Table of mean nearest-neighbour distance and formation energy for crystals that contain silicon

The following table gives the mean nearest-neighbour distance and formation energy for 7 crystals that contain silicon. The values are results of r2SCAN calculations run in VASP.

```
crystal	structure	mean nearest-neighbour distance (Å)	formation energy (eV/atom)
ThSi2	I4/mmm	2.7434	-0.23
ZrMoSi	P-62m	2.6402	-0.67
Ni3IrSi4	Cc	2.2999	-0.56
Si5Ge2C3	P3m1	1.9919	0.26
ZrSiO4	R-3m	1.9392	-2.65
Zr5HfSi2O16	I-4m2	1.8985	-3.60
TiSiO4	I-4	1.6491	-3.13
```

In general, the mean nearest-neighbour distance is larger where the formation energy is higher. Against this tendency, Si5Ge2C3 has a higher formation energy than ZrMoSi (0.26 eV/atom and −0.67 eV/atom) but a smaller mean nearest-neighbour distance (1.9919 Å and 2.6402 Å). The mean nearest-neighbour distance ranges from 1.6491 Å for TiSiO4 to 2.7434 Å for ThSi2.